### A survey of density and volume per atom in crystals that contain tungsten

Calculations with PBE+D3(BJ) in VASP 6.6.1 supplied the density and volume per atom for the 9 crystals that contain tungsten listed here. The mean atomic mass in the table is not a result of the calculations. It follows directly from the chemical formula.

```
crystal            density (g/cm³)  volume per atom (Å³)  mean atomic mass (u)
WMo3S8 (P6_3/mmc)              5.8                  17.3                    61
NbVW2SeS7 (Pm)                 6.4                  17.7                    68
RuWAs2Cl2 (P-6m2)              7.8                  18.0                    84
ZrW3Se4S4 (P-6m2)              7.7                  19.4                    91
NbWSe4 (Pm)                    8.1                  20.2                    99
W2Se3S (Pmn2_1)                9.1                  19.3                   106
NbReW2Se8 (P3m1)               8.8                  20.0                   107
TaWTe2S2 (Pm)                  8.5                  22.2                   114
W2Te3Se (P3m1)                 9.9                  23.1                   138
```

Broadly speaking, volume per atom and mean atomic mass increase together in this table. The trend fails for ZrW3Se4S4 against W2Se3S: ZrW3Se4S4 leads in volume per atom (19.4 Å³ against 19.3 Å³), but its mean atomic mass is lower (91 u against 106 u). The spread in volume per atom is bounded by WMo3S8, at 17.3 Å³, and W2Te3Se, at 23.1 Å³.